Crystals of space group I422 that contain fluorine: volume per atom, lattice parameter c and maximum atomic spin moment

The volume per atom, lattice parameter c and maximum atomic spin moment of 9 crystals of space group I422 that contain fluorine in this table come from PBE+U calculations in VASP 6.6.1.

```
crystal,volume per atom (Å³),c (Å),max. spin moment of an atom (μB)
SrNi2F8,14.74,11.28,1.1
NaLaMn2F8,14.16,11.09,4.7
SrLiMn2F8,13.48,10.85,4.3
NaGdCu2F8,13.28,10.45,6.8
CdFe2F8,13.25,10.86,4.4
CdNi2F8,13.15,10.43,1.1
LiLaNi2F8,12.97,10.68,1.8
LiYMn2F8,12.31,10.59,4.7
NaLuNi2F8,12.23,10.33,1.8
```

A larger volume per atom is mostly found in crystals whose lattice parameter c is larger. Compare LiLaNi2F8 and NaGdCu2F8: the lattice parameter c is larger for LiLaNi2F8 (10.68 Å, against 10.45 Å), but the volume per atom is smaller (12.97 Å³, against 13.28 Å³). Of all crystals here, SrNi2F8 has the largest lattice parameter c and NaLuNi2F8 the smallest.